The table lists the ionisation energy, energy above the bulk, minimum direct gap and layer spacing of 7 sheets that contain sulfur, calculated with r2SCAN+rVV10 in VASP 6.6.1.

| crystal | form | ionisation energy (eV) | energy above the bulk (J/m²) | minimum direct gap (eV) | layer spacing (Å) |
|---|---|---|---|---|---|
| Ge2Sb2S5 | 2 layers | 5.42 | 0.3 | 0.6 | 15.5522 |
| Sb4Se3S3 | 2 layers | 5.68 | 0.3 | 0.8 | 9.5522 |
| Sc2Ge2S5 | 2 layers | 6.11 | 0.3 | 1.1 | 15.1750 |
| Hf2TiS6 | 2 layers | 6.52 | 0.3 | 1.4 | 5.8556 |
| PdS2 | 2 layers | 5.34 | 0.4 | 1.5 | 3.7604 |
| SnPS3 | 3 layers | 5.85 | 0.2 | 2.0 | 6.4353 |
| SnS2 | 4 layers | 7.05 | 0.3 | 2.1 | 5.9743 |

Crystals with a larger layer spacing mostly have a smaller minimum direct gap. SnPS3 and Hf2TiS6 go against it. Although the layer spacing of SnPS3 (6.4353 Å) is larger than that of Hf2TiS6 (5.8556 Å), its minimum direct gap (2.0 eV) is larger than the 1.4 eV of Hf2TiS6. The largest minimum direct gap belongs to SnS2, at 2.1 eV, and the smallest minimum direct gap to Ge2Sb2S5, at 0.6 eV.